So far I have finished 6 crystals that contain iridium. The table shows their density and minimum optical phonon frequency, all calculated with LDA in Quantum ESPRESSO 7.5.

| crystal | structure | density (g/cm³) | min. optical phonon at Γ (cm⁻¹) |
|---|---|---|---|
| ZrIr3 | Cu3Au type | 18.546 | 144.7 |
| PtIrSi | half-Heusler | 15.827 | 191.4 |
| HfMnIrGe | F-43m | 14.672 | 173.5 |
| ZrMnIrGe | F-43m | 11.976 | 171.4 |
| TiMnIrGe | F-43m | 11.931 | 206.1 |
| Co2IrSi3 | P4/mmm | 9.872 | 84.9 |

Knowing the minimum optical phonon frequency of a crystal here tells me little about its density. In the series TiMnIrGe 206.1 cm⁻¹, ZrMnIrGe 171.4 cm⁻¹, HfMnIrGe 173.5 cm⁻¹, only one element changes, moving down a group, but the minimum optical phonon frequency does not change in one direction throughout. Whether all of these crystals can actually be made is not shown by calculations like these, and some of them exist only on paper.